### Point defects in crystals that contain oxygen: calculated distance to the site's neighbours and change in volume per atom

This table summarises the distance to the site's neighbours and change in volume per atom of 14 point defects in crystals that contain oxygen. Each value comes from a PET-OMat-S calculation run in UPET.

```
crystal  crystal structure                                                               defect  mean distance to neighbours (Å)  change in volume (%)
NbVO5                   Cm                                           Hf-doped, cell of 28 atoms                            2.075                  -0.5
MgZn3O4                 Pm                                           Cu-doped, cell of 32 atoms                            2.007                  -0.3
MgSiO3                C2/c                                                               25% Sb                            2.023                   7.2
BaTiO3                Amm2  Zr-doped, +0.5% biaxial strain in the (001) plane, cell of 30 atoms                            2.063                   0.6
La2O3                P-3m1                      16.7% F, −1% biaxial strain in the (0001) plane                            2.829                   2.5
HfO2                P2_1/c                                           Si-doped, cell of 24 atoms                            2.060                  -2.1
CeO2              fluorite                                                              6.25% N                            2.378                   0.6
Al2CO                 Ima2                                           As-doped, cell of 32 atoms                            2.343                   5.2
Ta2O5                 Cmmm                                           Nb-doped, cell of 28 atoms                            2.027                   0.3
MgZnO2                R-3m                                           Ag-doped, cell of 28 atoms                            2.304                   2.6
SiO2                P3_221                                                             11.1% Sb                            1.987                   6.7
ZnWO4                 P2/c                                           Nb-doped, cell of 24 atoms                            2.050                   0.5
NaLuO2            I4_1/amd                                           Pb-doped, cell of 32 atoms                            2.427                   3.5
SrWO4               I4_1/a                                            K-doped, cell of 24 atoms                            2.743                   2.1
```

There is no obvious connection between the change in volume per atom and the distance to the site's neighbours of these crystals. The largest change in volume per atom in the table belongs to MgSiO3 with 25% Sb, at 7.2 %, and the smallest to Si-doped HfO2, at -2.1 %.